# Calculated minimum direct gaps: crystals that contain aluminium

The minimum direct gaps in the following table are calculated values. They were obtained with PBEsol in PySCF 2.15.1 for 12 crystals that contain aluminium. Unlike the other columns, the mean atomic mass comes straight from the formula and not from the calculations.

```
crystal             structure  mean atomic mass (u)  minimum direct gap (eV)
AlIn2As3                 P3m1                  80.2                    0.160
AlGa3Sb2As2             P-4m2                  78.7                    0.274
AlGaInAs3                  Cm                  72.7                    0.477
Ga3AlAs4                P-43m                  67.0                    0.685
AlB2Sb2As                P3m1                  61.2                    1.282
Al4SbAs2P                  Pm                  51.3                    0.589
AlAs                 wurtzite                  51.0                    1.666
LaAlO3       cubic perovskite                  42.8                    3.369
ScAlGaN3                 P3m1                  30.6                    1.953
AlBP2                   P-4m2                  24.9                    0.589
Al5GaN6                  P31m                  24.1                    3.752
ScAl3N4                 Pm-3m                  22.7                    1.952
```

The largest minimum direct gap in the table belongs to Al5GaN6 and the smallest minimum direct gap to AlIn2As3. The mean atomic mass and the minimum direct gap tend to move in opposite directions in this table, although not every pair of crystals follows the pattern.

Not every pair fits. Take AlAs (mean atomic mass 51.0 u, minimum direct gap 1.666 eV) and AlBP2 (mean atomic mass 24.9 u, minimum direct gap 0.589 eV): AlAs has the higher mean atomic mass, yet its minimum direct gap is larger. The 7 crystals that contain arsenic have a mean minimum direct gap of 0.733 eV, the others one of 2.323 eV.